# Volume per atom and shear modulus for crystals of space group C2/m

Calculated values (PBEsol, CP2K) of the volume per atom and shear modulus are tabulated for 7 crystals of space group C2/m.

| crystal | volume per atom (Å³) | shear modulus (GPa) |
|---|---|---|
| HfNbIr2O8 | 11.28 | 78.85 |
| Ge6Te2Se3S | 23.31 | 43.96 |
| Al3Cu | 14.95 | 38.98 |
| AlWSe4 | 21.11 | 37.64 |
| W2S3O3 | 20.38 | 32.89 |
| GeSn | 23.85 | 23.03 |
| Ta2S5 | 29.16 | 15.05 |

The shear modulus of HfNbIr2O8, 78.85 GPa, is the highest shear modulus in the table. At the other end stands Ta2S5 with 15.05 GPa. As a rule, the shear modulus falls as the volume per atom rises in this table. Ge6Te2Se3S and W2S3O3 run against this. Ge6Te2Se3S has the larger volume per atom (23.31 Å³ against 20.38 Å³), but its shear modulus, 43.96 GPa, is higher than the 32.89 GPa of W2S3O3.